# Tabulated net spin moments per atom for crystals that contain copper

Collected below are the net spin moments per atom of 7 crystals that contain copper, obtained from r2SCAN calculations carried out with Quantum ESPRESSO 7.5. Geometries were taken from an earlier relaxation with PBEsol. Only the mean atomic mass is independent of the calculations. It is obtained from the formula of each crystal.

```
crystal	net moment per atom (μB)	mean atomic mass (u)
CoNi2Cu2Rh (P3m1)	0.630	67.72
CuRh (CsCl type)	0.585	83.23
TiCu (CsCl type)	0.501	55.71
NiCu (P-6m2)	0.301	61.12
NiCu (P-3m1)	0.284	61.12
ZnCd2CuO4 (P3m1)	0.121	52.22
CrCuS2 (R-3m)	0.000	44.92
```

A larger net spin moment per atom generally goes along with a higher mean atomic mass in this table. The tendency is not without exceptions. Thus TiCu has a larger net spin moment per atom than NiCu (P-3m1) (0.501 μB against 0.284 μB), yet its mean atomic mass is lower: 55.71 u compared with 61.12 u. Within this set, CoNi2Cu2Rh shows the largest net spin moment per atom and CrCuS2 the smallest.